Calculated formation energy, Young's modulus, Poisson's ratio and density of crystals of three elements

This table contains calculated formation energy, Young's modulus, Poisson's ratio and density for 11 crystals of three elements. Method: PET-MAD-S 1.6. Program: UPET.

```
crystal    structure  formation energy (eV/atom)  Young's modulus (GPa)  Poisson's ratio  density (g/cm³)
Ta3MoC4        Pm-3m                       -0.52                    365           0.2765             13.1
CuAuSn          R-3m                        0.02                     51           0.4074             11.0
Cu3Au5Sn8       P2/m                       -0.08                     67           0.3626             10.4
Nb6SnPb         Pm-3                       -0.10                    152           0.3175              9.7
AlGaRh2      Heusler                       -0.95                    228           0.2914              9.4
Mo2AsP         P-6m2                       -0.48                    322           0.2051              8.1
Ca3La3Pb2       R-3m                       -0.45                     47           0.2811              6.0
Y5Al2N7         R-3m                       -1.65                    245           0.2611              5.5
MgPbS2        P4/mmm                       -1.02                     87           0.2763              5.4
ScTi2N3         Immm                       -2.07                    401           0.2294              5.0
Mg4TeS3           Cm                       -1.48                     48           0.3412              2.6
```

Across the table, the Poisson's ratio ranges from 0.2051 for Mo2AsP to 0.4074 for CuAuSn. Where the Young's modulus is higher, the Poisson's ratio is mostly lower.

An exception is Cu3Au5Sn8: its Young's modulus is higher than that of Ca3La3Pb2 (67 GPa against 47 GPa), but its Poisson's ratio is higher (0.3626 against 0.2811). Averaged over the 3 crystals that contain tin, the Poisson's ratio is 0.3625. Over the others it is 0.2703.